## Computed bulk modulus and density for a set of crystals that contain aluminium

Calculated values of bulk modulus and density are given for 10 crystals that contain aluminium. All calculations were carried out in MACE at the MACE-MPA-0 level.

| crystal | structure | bulk modulus (GPa) | density (g/cm³) |
|---|---|---|---|
| Ca2AlRuO6 | Fm-3m | 166.4 | 4.492 |
| NbAlO4 | Pmma | 46.7 | 3.748 |
| AlGa2InO6 | R3 | 183.6 | 6.050 |
| Ba2AlRuO6 | Fm-3m | 147.8 | 6.509 |
| GaAl3As4 | P-43m | 79.5 | 3.981 |
| Al3NiCuRu3 | Amm2 | 180.5 | 8.002 |
| Sc4Al3Cu | Im-3m | 80.7 | 3.558 |
| Al4CoPtRu2 | Cmmm | 199.8 | 8.768 |
| AlGa2InCu2O8 | Pm | 160.2 | 5.656 |
| ScAlGa4In2O12 | P1 | 130.3 | 5.393 |

Among the listed crystals, the density of Al4CoPtRu2 is highest and that of Sc4Al3Cu is lowest, with 8.768 g/cm³ and 3.558 g/cm³ respectively. In general, a higher density goes with a higher bulk modulus in this table, although the relation does not hold for every pair. Against this tendency, the bulk modulus of Ba2AlRuO6 (147.8 GPa) is lower than that of Ca2AlRuO6 (166.4 GPa), even though the density of Ba2AlRuO6 (6.509 g/cm³) is higher than that of Ca2AlRuO6 (4.492 g/cm³). A mean density of 6.943 g/cm³ is obtained for the 4 crystals that contain ruthenium, compared with 4.731 g/cm³ for the others.